For 14 crystals of space group C2 we calculated the net spin moment per atom and volume per atom with PBE+U in VASP, and the table collects those values. The mean atomic mass column is just worked out from the formula of each crystal.

\begin{tabular}{lrrr}
\hline
crystal & net moment per atom (μB) & volume per atom (Å³) & mean atomic mass (u) \\
\hline
Mn4O3F9 & 0.8 & 12.26 & 27 \\
CsRb2Co3F9 & 0.6 & 16.60 & 43 \\
Ba2SrCr6O15 & 0.5 & 12.57 & 38 \\
Cs4ZnCo3F12 & 0.5 & 16.92 & 50 \\
SrCrAgF7 & 0.3 & 14.92 & 38 \\
CrAgAs2O7 & 0.3 & 13.01 & 38 \\
Ba3Cr2Si4O14 & 0.3 & 13.69 & 37 \\
LaNbVO6 & 0.1 & 13.44 & 42 \\
Mn9Ni3O16 & 0.1 & 11.36 & 33 \\
Ca6VCo3O12 & 0.1 & 11.51 & 30 \\
SrFeNiF7 & 0.0 & 12.93 & 34 \\
La4V6O19 & 0.0 & 12.33 & 40 \\
MnZnTe3O8 & 0.0 & 16.02 & 49 \\
Li7VFe4O12 & 0.0 & 9.01 & 21 \\
\hline
\end{tabular}

For volume per atom, the two ends are Cs4ZnCo3F12 at 16.92 Å³ and Li7VFe4O12 at 9.01 Å³. Now compare mean atomic mass with volume per atom: crystals with a higher mean atomic mass mostly have a larger volume per atom too. If you compare La4V6O19 with Ba3Cr2Si4O14, it goes against the trend. La4V6O19 has the higher mean atomic mass (40 u against 37 u), and still its volume per atom (12.33 Å³) is smaller than that of Ba3Cr2Si4O14 (13.69 Å³). The 10 crystals that contain oxygen have a mean volume per atom of 12.52 Å³, and the rest have one of 15.34 Å³.